**Crystals that contain germanium: band gap and volume per atom**

The table lists the band gap and volume per atom of 9 crystals that contain germanium, calculated with MS1 in VASP 6.6.1.

```
crystal  structure  band gap (eV)  volume per atom (Å³)
GeO2        rutile          2.173                   9.4
Hf3GeO8       Pmmm          2.021                  11.8
Ti3GeO8       Pmmm          1.857                  10.3
GeO2          Pa-3          1.536                   8.7
GeSn3O8       Pmmm          1.231                  11.6
MgGeAs2      I-42d          1.162                  25.0
Pd3Ge       I4/mcm          0.000                  14.6
Ir3Ge       I4/mcm          0.000                  13.9
TaGe     rock salt          0.000                  17.5
```

- A larger volume per atom tends to go with a smaller band gap.
- Compare Hf3GeO8 with GeO2 (Pa-3): volume per atom 11.8 Å³ against 8.7 Å³, band gap 2.021 eV against 1.536 eV. The volume per atom of Hf3GeO8 is larger, and still its band gap is larger.
- One more counterexample is given by MgGeAs2 and Pd3Ge. The volume per atom of MgGeAs2, 25.0 Å³, is larger than the 14.6 Å³ of Pd3Ge, yet the band gap of MgGeAs2, 1.162 eV, is larger than the 0.000 eV of Pd3Ge.
- For the 5 crystals that contain oxygen, the mean band gap is 1.764 eV. For the rest it is 0.290 eV.